The formation energy and density of states at the Fermi level of crystals of four elements

Listed below are the formation energy and density of states at the Fermi level of 12 crystals of four elements, as calculated in CP2K 2026.2 with PBEsol. Unlike the other columns, the mean atomic mass is not calculated but is determined by the formula alone.

| crystal | mean atomic mass (u) | formation energy (eV/atom) | DOS at the Fermi level (states/eV per atom) |
|---|---|---|---|
| SiSnPbC (P3m1) | 91.5 | 0.8848 | 0.311 |
| VWSi3Ge (P4mm) | 65.3 | -0.3533 | 0.323 |
| CoIrRuSi6 (I4mm) | 57.9 | -0.4290 | 0.446 |
| Hf2CoNi3Si4 (Cm) | 70.4 | -0.8227 | 0.720 |
| LiMg2Sc3In2 (P-4m2) | 52.5 | -0.3039 | 0.809 |
| LiMg2In2Pd3 (P-4m2) | 75.6 | -0.5277 | 0.337 |
| HfTi2NiSi4 (Pm) | 55.7 | -0.5929 | 0.578 |
| WMoSi3Ge (P4mm) | 72.8 | -0.3525 | 0.112 |
| ZrSiSnC (P3m1) | 62.5 | 0.6421 | 0.582 |
| SrSc2NbO6 (R32) | 36.6 | -2.9768 | 0.567 |
| Sc2SnPbO6 (P4/mmm) | 51.2 | -1.9876 | 0.602 |
| LiMg2In2Ir3 (P-4m2) | 107.7 | -0.1868 | 0.251 |

On the whole, the density of states at the Fermi level is lower where the mean atomic mass is higher. The tendency does not hold for Hf2CoNi3Si4 and SrSc2NbO6. The mean atomic mass is 70.4 u for Hf2CoNi3Si4 and 36.6 u for SrSc2NbO6, but the density of states at the Fermi level of Hf2CoNi3Si4, 0.720 states/eV per atom, is higher than the 0.567 states/eV per atom of SrSc2NbO6. A further exception is found for SiSnPbC and WMoSi3Ge. Although SiSnPbC has the higher mean atomic mass (91.5 u against 72.8 u), its density of states at the Fermi level of 0.311 states/eV per atom is higher than that of WMoSi3Ge, which is 0.112 states/eV per atom.